**A table of maximum atomic spin moment and maximum gap near the Fermi level for point defects in crystals that contain manganese**

Calculated maximum atomic spin moment and maximum gap near the Fermi level are given for 8 point defects in crystals that contain manganese, using r2SCAN+rVV10 as implemented in VASP. Prior to these calculations, the geometries were relaxed using PBEsol.

\begin{tabular}{lrrrr}
\hline
crystal & crystal structure & defect & max. spin moment of an atom (μB) & max. gap near the Fermi level (eV) \\
\hline
MnH2O2 & – & O vacancy, sheet, cell of 34 atoms & 4.57 & 0.8 \\
NaMnCl3 & R-3 & Fe-doped, cell of 30 atoms & 4.52 & 1.2 \\
MnCr2O4 & I4\_1md & P-doped, cell of 28 atoms & 4.38 & 0.5 \\
Mn3O4 & I4\_1/amd & Fe-doped, cell of 28 atoms & 4.29 & 0.5 \\
MnS & R-3m & Sb-doped, cell of 28 atoms & 4.28 & 1.0 \\
MnSO4 & Cmcm & 12.5\% N & 4.21 & 0.8 \\
RbMnSb & P4/nmm & H interstitial, −1.5\% biaxial strain in the (001) plane, cell of 25 atoms & 4.11 & 0.5 \\
MnNiO3 & R-3 & Ni vacancy, cell of 39 atoms & 2.70 & 1.3 \\
\hline
\end{tabular}

We see no systematic dependence of maximum atomic spin moment on maximum gap near the Fermi level here.